### Record of electron affinity, minimum direct gap and surface energy for films with (001) faces that contain oxygen

Calculated values of electron affinity, minimum direct gap and surface energy for 12 films with (001) faces that contain oxygen are given below. All runs used PBE in GPAW.

```
crystal	crystal structure	film	electron affinity (eV)	minimum direct gap (eV)	surface energy (J/m²)
Mg2ZnO3(001)	Immm	9.1 Å	3.0	1.4	2.0
TiSi2O6(001)	C2/c	5.0 Å	6.7	0.6	1.7
NbNO(001)	P2_1/c	7.7 Å	4.9	1.9	1.2
CaSnO3(001)	Pnma	8.4 Å	4.7	1.4	1.1
MgTi2O5(001)	Cmcm	10.1 Å	3.9	2.6	1.1
MgGeO3(001)	C2/m	17.8 Å	4.6	2.5	0.8
HfCdO3(001)	C2/m	14.1 Å	3.6	2.6	0.8
ScAlO3(001)	C2/m	6.4 Å	2.3	4.0	0.8
BiAsO4(001)	I4_1/a	11.9 Å	4.9	2.6	0.4
GeO2(001)	C2/m	19.2 Å	5.9	1.6	0.4
NaVO3(001)	C2/c	8.4 Å	3.6	2.9	0.3
WPbO4(001)	I4_1/a	6.1 Å	3.7	3.7	0.2
```

The table showed a tendency for the minimum direct gap to be smaller in crystals whose surface energy was higher. One case ran the other way: MgTi2O5(001), with the higher surface energy (1.1 J/m² against 0.4 J/m² for GeO2(001)), had a minimum direct gap of 2.6 eV, larger than the 1.6 eV of GeO2(001). The surface energy ranged from 0.2 J/m² for WPbO4(001) up to 2.0 J/m² for Mg2ZnO3(001). For the 3 crystals that contain magnesium, the mean surface energy came to 1.3 J/m². For the remaining crystals it came to 0.8 J/m².